Calculated lattice parameter a and formation energy of crystals with the Heusler structure

The lattice parameter a and formation energy listed here for 14 crystals with the Heusler structure are calculated values. We obtained them with SevenNet-l3i5 in SevenNet 0.13.0. The column with the mean atomic mass was not calculated. It is simply worked out from the chemical formula.

```
crystal  a (Å)  formation energy (eV/atom)  mean atomic mass (u)
FeRu2Pb  6.284                        0.37                116.30
CdFe2Ru  6.174                        0.34                 81.29
TiAgRu2  6.268                        0.06                 89.47
Ni2RuGe  5.878                        0.05                 72.77
NbAlW2   6.390                       −0.01                121.89
Ag2PdSn  6.644                       −0.08                110.22
LiAg2As  6.516                       −0.18                 74.40
FeCo2Ge  5.735                       −0.23                 61.59
CrAlFe2  5.670                       −0.24                 47.67
CrCo2Si  5.635                       −0.35                 49.49
ZrAlCu2  6.245                       −0.37                 61.32
LiPd2Bi  6.564                       −0.44                107.19
TiTaRu2  6.267                       −0.57                107.74
TbInAu2  7.021                       −0.72                166.92
```

TbInAu2 has the largest lattice parameter a in the table, at 7.021 Å. The smallest lattice parameter a belongs to CrCo2Si, at 5.635 Å. As a rule, the lattice parameter a is larger where the mean atomic mass is higher. This is a tendency, not a strict law. TiTaRu2 and LiAg2As are an example where the tendency fails: the mean atomic mass of TiTaRu2 is higher (107.74 u against 74.40 u), and still its lattice parameter a, 6.267 Å, is smaller than the 6.516 Å found for LiAg2As. The same happens for FeRu2Pb and LiPd2Bi. Although FeRu2Pb has a higher mean atomic mass (116.30 u, against 107.19 u for LiPd2Bi), its lattice parameter a is smaller, at 6.284 Å compared with 6.564 Å. On average, the lattice parameter a is 5.966 Å for the 4 crystals that contain iron, and 6.343 Å for the rest.